# Crystals of space group P-6m2: minimum direct gaps

Below are the minimum direct gaps of 16 crystals of space group P-6m2. They were calculated with r2SCAN+D3(BJ). The program was VASP. The geometries come from an earlier relaxation with PBE+D3(BJ), a separate method. The formula of each crystal gives its mean atomic mass. No calculation is involved in that value.

```
crystal  mean atomic mass (u)  minimum direct gap (eV)
B6PN5                    13.8                      0.5
AlB3N4                   14.4                      4.1
B4PN3                    14.5                      0.2
AlBN2                    16.5                      3.6
AlB2PN2                  17.9                      0.3
B4AsN3                   20.0                      0.3
Al6PN5                   21.9                      1.9
GaBPN                    31.4                      1.1
AlGa5N6                  38.3                      2.0
GaBAsN                   42.4                      0.9
Ga6PN5                   43.3                      0.5
GaInS2                   62.2                      1.5
InS                      73.4                      1.2
GaInSe2                  85.6                      0.9
Ga2TeSe                  86.5                      0.5
InSe                     96.9                      0.7
```

The mean atomic mass does not follow the minimum direct gap in any clear way here. Going down the group in B6PN5 0.5 eV, Al6PN5 1.9 eV, Ga6PN5 0.5 eV, the minimum direct gap neither rises nor falls all the way.